## Calculated band gaps for a set of crystals of space group P-42_1m

For 8 crystals of space group P-42_1m, the band gaps given below were computed with GPAW 26.7.0 at the PBEsol level. The crystal structures entering these calculations had been optimized with PBE. The mean atomic mass listed in the table is derived from the composition rather than from the calculations.

| crystal | band gap (eV) | mean atomic mass (u) |
|---|---|---|
| Y2Si3N4O3 | 2.720 | 30.5 |
| ZrSiO4 | 2.647 | 30.6 |
| TiGeO4 | 1.410 | 30.7 |
| MgNb2O6 | 2.473 | 34.0 |
| ZrGeO4 | 2.245 | 38.0 |
| HfTiO4 | 2.169 | 48.4 |
| HfGeO4 | 2.201 | 52.5 |
| AgInTe2 | 0.000 | 119.5 |

Crystals with a larger band gap tend to have a lower mean atomic mass. A counterexample is given by ZrGeO4 and TiGeO4. With a band gap of 2.245 eV, ZrGeO4 exceeds TiGeO4 (1.410 eV) in this respect, but its mean atomic mass, 38.0 u, is higher than the 30.7 u found for TiGeO4. The band gap ranges from 0.000 eV for AgInTe2 to 2.720 eV for Y2Si3N4O3.